This brief covers 10 crystals of space group C222. Their density, formation energy and mean nearest-neighbour distance were calculated with PBE, run in VASP.

| crystal | density (g/cm³) | formation energy (eV/atom) | mean nearest-neighbour distance (Å) |
|---|---|---|---|
| TiV2WGe8 | 8.198 | -0.121 | 2.59 |
| Cr2MoGe6 | 8.063 | 0.039 | 2.59 |
| Hf3TiO8 | 7.272 | -3.434 | 2.02 |
| Al8Cu2PtRh | 5.731 | -0.440 | 2.56 |
| ZrHfTi2Si8 | 5.312 | -0.517 | 2.60 |
| W2MoGe6 | 10.735 | 0.074 | 2.67 |
| Zr3TaSi8 | 5.847 | -0.541 | 2.62 |
| Ti3NbO8 | 4.163 | -2.954 | 1.97 |
| ZrTi2TaSi8 | 5.488 | -0.518 | 2.58 |
| AuHgSn8 | 8.195 | 0.006 | 2.93 |

Where the formation energy is higher, the density is mostly higher too. For ZrHfTi2Si8 and Hf3TiO8 the order is different: ZrHfTi2Si8 has the higher formation energy (-0.517 eV/atom versus -3.434 eV/atom), while its density (5.312 g/cm³) is lower than that of Hf3TiO8 (7.272 g/cm³). Cr2MoGe6 and TiV2WGe8 also run against the tendency. The formation energy of Cr2MoGe6 is higher (0.039 eV/atom versus -0.121 eV/atom), but its density is lower than that of TiV2WGe8 (8.063 g/cm³ versus 8.198 g/cm³). Averaged over the 3 crystals that contain germanium, the density is 8.999 g/cm³. The remaining crystals average 6.001 g/cm³. Of all the entries, W2MoGe6 has the highest density, at 10.735 g/cm³. The lowest density, 4.163 g/cm³, is found for Ti3NbO8.